In this table you will find 10 films that contain germanium. I computed their ionisation energy and minimum direct gap with r2SCAN, running VASP 6.6.1. For the structures I relied on a prior relaxation with LDA, a separate method from the one behind these numbers.

| crystal | crystal structure | film | ionisation energy (eV) | minimum direct gap (eV) |
|---|---|---|---|---|
| Sc2GeTe3Se(010) | Imm2 | 8.6 Å | 4.404 | 0.7 |
| Sc2GeTe2Se2(100) | Imm2 | 8.3 Å | 4.456 | 0.6 |
| Ge2Sb2Se5(010) | Cm | 11.2 Å | 4.532 | 0.7 |
| Si3Ge(100) | C2/m | 18.9 Å, H-capped | 4.760 | 1.0 |
| GeSn(10-10) | wurtzite | 3.7 Å, H-capped | 4.950 | 1.6 |
| GeSnS2(010) | Cm | 3.9 Å | 5.077 | 1.7 |
| Si2GeN4(010) | P2_1/m | 7.4 Å | 6.017 | 1.3 |
| GeS2(10-11) | P3_221 | 8.0 Å | 6.484 | 1.0 |
| SiGeO4(100) | Pmn2_1 | 8.3 Å | 7.145 | 1.9 |
| GeO2(0001) | P3_121 | 9.4 Å | 8.490 | 3.6 |

Where the minimum direct gap is larger, the ionisation energy is mostly higher as well. Not every pair fits. For GeSn(10-10) and GeS2(10-11) the minimum direct gap is 1.6 eV and 1.0 eV, the ionisation energy 4.950 eV and 6.484 eV, so GeSn(10-10) has the lower ionisation energy in spite of its larger minimum direct gap. The minimum direct gap ranges from 0.6 eV for Sc2GeTe2Se2(100) up to 3.6 eV for GeO2(0001).